For this sheet I ran PBE calculations in VASP 6.6.1 on 6 crystals that contain oxygen. The table gives the resulting band gap, bulk modulus and shear modulus.

| crystal | structure | band gap (eV) | bulk modulus (GPa) | shear modulus (GPa) |
|---|---|---|---|---|
| Cu4SO | P-43m | 1.139 | 85 | 4.37 |
| Sr2MgReO6 | Fm-3m | 0.000 | 133 | 75.40 |
| ScGa3O6 | R3 | 3.072 | 186 | 78.23 |
| MgTaO3 | cubic perovskite | 0.000 | 195 | 39.94 |
| LaYAl2O6 | P4/mmm | 3.143 | 197 | 131.17 |
| SiGe2SnO8 | P2/m | 1.432 | 209 | 120.40 |

In most cases, the crystal with the higher shear modulus also has the larger band gap. Not every pair follows this. For Sr2MgReO6 the shear modulus is 75.40 GPa and for Cu4SO it is 4.37 GPa, so Sr2MgReO6 has the higher shear modulus, yet the band gap of Sr2MgReO6, 0.000 eV, is smaller than that of Cu4SO, 1.139 eV.